# Computed Fermi velocity and density of states near the Fermi level of crystals of three elements

For 13 crystals of three elements, Fermi velocity and density of states near the Fermi level were computed with LDA, using Quantum ESPRESSO, and are collected below. No relaxation was part of these runs. The structures had already been relaxed with PBEsol. Unlike the other columns, the mean atomic mass was not obtained from the calculations. It follows from the formula.

| crystal | structure | mean Fermi velocity (×10⁵ m/s) | mean atomic mass (u) | DOS within 0.2 eV of the Fermi level (states/eV per atom) |
|---|---|---|---|---|
| MgPdO2 | R-3m | 1.59 | 41 | 1.3 |
| NbCo2Ru | P4/mmm | 3.35 | 78 | 1.0 |
| TaNbC2 | R-3m | 7.52 | 74 | 0.3 |
| NbMoAs2 | Pmm2 | 4.03 | 85 | 0.4 |
| TaWC2 | R-3m | 7.45 | 97 | 0.4 |
| GaCu2Ir | Heusler | 6.82 | 97 | 0.4 |
| VPtSi | half-Heusler | 1.74 | 91 | 0.9 |
| Al2NiRu | P4/mmm | 5.41 | 53 | 0.3 |
| CoRhRu2 | Pmm2 | 3.42 | 91 | 1.2 |
| NiPt2Ru | P4/mmm | 2.98 | 137 | 1.5 |
| TaSiC2 | P3m1 | 3.29 | 58 | 0.5 |
| Mn2MoSi | Heusler | 2.34 | 58 | 0.5 |
| TiWN2 | R-3m | 6.05 | 65 | 0.5 |

The 4 crystals that contain ruthenium have a mean density of states near the Fermi level of 1.0 states/eV per atom, against 0.6 states/eV per atom for the rest. Crystals with a higher density of states near the Fermi level tend to have a lower Fermi velocity, though not in every case. Not every pair follows the tendency. The density of states near the Fermi level of CoRhRu2 is higher than that of Mn2MoSi (1.2 states/eV per atom versus 0.5 states/eV per atom), while its Fermi velocity of 3.42 ×10⁵ m/s is higher than the 2.34 ×10⁵ m/s of Mn2MoSi. A further pair goes against the trend as well. Compared with Al2NiRu, TaWC2 has the higher density of states near the Fermi level, 0.4 states/eV per atom against 0.3 states/eV per atom, but its Fermi velocity, at 7.45 ×10⁵ m/s, is higher than the 5.41 ×10⁵ m/s of Al2NiRu.